We look at 12 point defects in crystals that contain germanium. Their maximum gap near the Fermi level, maximum shift of a host atom and defect formation energy were calculated with PBEsol. The code was the unnamed code.

\begin{tabular}{lrrrrr}
\hline
crystal & crystal structure & defect & max. gap near the Fermi level (eV) & max. shift of a host atom (Å) & defect formation energy (eV) \\
\hline
SiGeO4 & Cmmm & Ge-on-Si antisite, cell of 24 atoms & 3.0 & 0.082 & 3.18 \\
Si2Ge3SnN8 & Pm & Ge vacancy (site 3 of 3), cell of 27 atoms & 1.4 & 0.181 & 9.06 \\
HfGeO4 & P6\_3mc & Ge-on-Hf antisite, cell of 36 atoms & 4.0 & 0.192 & 5.84 \\
LiGe2N3 & Cmc2\_1 & Ge vacancy, cell of 35 atoms & 1.9 & 0.209 & 9.03 \\
CsGeBr3 & R3m & Br vacancy, cell of 34 atoms & 0.5 & 0.245 & 2.70 \\
Si2GeN4 & P1 & Ge interstitial, cell of 29 atoms & 2.0 & 0.291 & 4.28 \\
Zr2HfGeO8 & Pm & Li interstitial, cell of 25 atoms & 3.5 & 0.348 & -0.47 \\
Ge2TeS & Cm & Ge vacancy (site 2 of 2), −2\% biaxial strain in the (100) plane, cell of 35 atoms & 0.3 & 0.391 & 0.61 \\
SiGe2SnO8 & P1 & O vacancy (site 7 of 8), cell of 35 atoms & 3.0 & 0.482 & 3.40 \\
Mg2TiGeO6 & R3 & Ge interstitial, cell of 41 atoms & 1.7 & 0.623 & 5.08 \\
GeO2 & P3\_221 & O interstitial, cell of 28 atoms & 2.4 & 0.935 & 1.77 \\
Th2SiGeO8 & I-4m2 & O interstitial, cell of 49 atoms & 4.2 & 0.968 & 1.31 \\
\hline
\end{tabular}

Sorting by maximum gap near the Fermi level gives no clear order in defect formation energy. The two look unrelated in this set. The mean maximum gap near the Fermi level is 3.1 eV for the 7 crystals that contain oxygen, and 1.2 eV for the others. The defects are neutral. Their energies are for atoms exchanged with the pure elements.